**Results for crystals of three elements: elastic constant C11, density of states near the Fermi level, volume per atom and elastic constant C44**

Calculations with PBEsol in VASP provide the elastic constant C11, density of states near the Fermi level, volume per atom and elastic constant C44 of 12 crystals of three elements, which are set out in the table below.

```json
[
  {"crystal": "NbV3C4 (Pm-3m)", "C11 (GPa)": 699.1, "DOS within 0.2 eV of the Fermi level (states/eV per atom)": 0.5, "volume per atom (Å³)": 9.41, "C44 (GPa)": 189.7},
  {"crystal": "CuPd2Sn (P4/mmm)", "C11 (GPa)": 214.3, "DOS within 0.2 eV of the Fermi level (states/eV per atom)": 0.4, "volume per atom (Å³)": 15.08, "C44 (GPa)": 66.3},
  {"crystal": "HfNbN2 (P4/mmm)", "C11 (GPa)": 520.6, "DOS within 0.2 eV of the Fermi level (states/eV per atom)": 0.4, "volume per atom (Å³)": 10.91, "C44 (GPa)": 113.0},
  {"crystal": "SrCd2Sb2 (P-3m1)", "C11 (GPa)": 81.3, "DOS within 0.2 eV of the Fermi level (states/eV per atom)": 0.0, "volume per atom (Å³)": 29.73, "C44 (GPa)": 11.7},
  {"crystal": "WMoB (P3m1)", "C11 (GPa)": 503.1, "DOS within 0.2 eV of the Fermi level (states/eV per atom)": 0.4, "volume per atom (Å³)": 12.70, "C44 (GPa)": 171.6},
  {"crystal": "ZrHfN2 (R-3m)", "C11 (GPa)": 489.7, "DOS within 0.2 eV of the Fermi level (states/eV per atom)": 0.3, "volume per atom (Å³)": 11.57, "C44 (GPa)": 210.3},
  {"crystal": "Zn4TeSe3 (Pm-3m)", "C11 (GPa)": 133.7, "DOS within 0.2 eV of the Fermi level (states/eV per atom)": 0.4, "volume per atom (Å³)": 19.50, "C44 (GPa)": 30.8},
  {"crystal": "LiAl2Pt (Heusler)", "C11 (GPa)": 178.0, "DOS within 0.2 eV of the Fermi level (states/eV per atom)": 0.2, "volume per atom (Å³)": 13.75, "C44 (GPa)": 112.2},
  {"crystal": "Zn4InAs3 (P4/mmm)", "C11 (GPa)": 90.0, "DOS within 0.2 eV of the Fermi level (states/eV per atom)": 0.2, "volume per atom (Å³)": 20.24, "C44 (GPa)": 7.3},
  {"crystal": "NbMo3N4 (P-6m2)", "C11 (GPa)": 630.2, "DOS within 0.2 eV of the Fermi level (states/eV per atom)": 0.3, "volume per atom (Å³)": 10.02, "C44 (GPa)": 251.8},
  {"crystal": "Hf2Al3Rh (R-3m)", "C11 (GPa)": 263.4, "DOS within 0.2 eV of the Fermi level (states/eV per atom)": 0.8, "volume per atom (Å³)": 16.42, "C44 (GPa)": 93.4},
  {"crystal": "Al3Cu2Ru (P4/mmm)", "C11 (GPa)": 244.7, "DOS within 0.2 eV of the Fermi level (states/eV per atom)": 0.2, "volume per atom (Å³)": 13.04, "C44 (GPa)": 108.3}
]
```

On the whole, crystals with a higher elastic constant C44 tend to have a smaller volume per atom, although the tendency is not without exceptions. The comparison between SrCd2Sb2 and Zn4InAs3 does not fit this picture. The elastic constant C44 of SrCd2Sb2 is 11.7 GPa, higher than the 7.3 GPa of Zn4InAs3, but the volume per atom of SrCd2Sb2 is larger, at 29.73 Å³ compared with 20.24 Å³. Within this set, NbMo3N4 has the highest elastic constant C44, at 251.8 GPa, whereas Zn4InAs3 has the lowest elastic constant C44, at 7.3 GPa. For the 3 crystals that contain nitrogen, the elastic constant C44 averages 191.7 GPa, whereas for the remaining crystals it averages 87.9 GPa.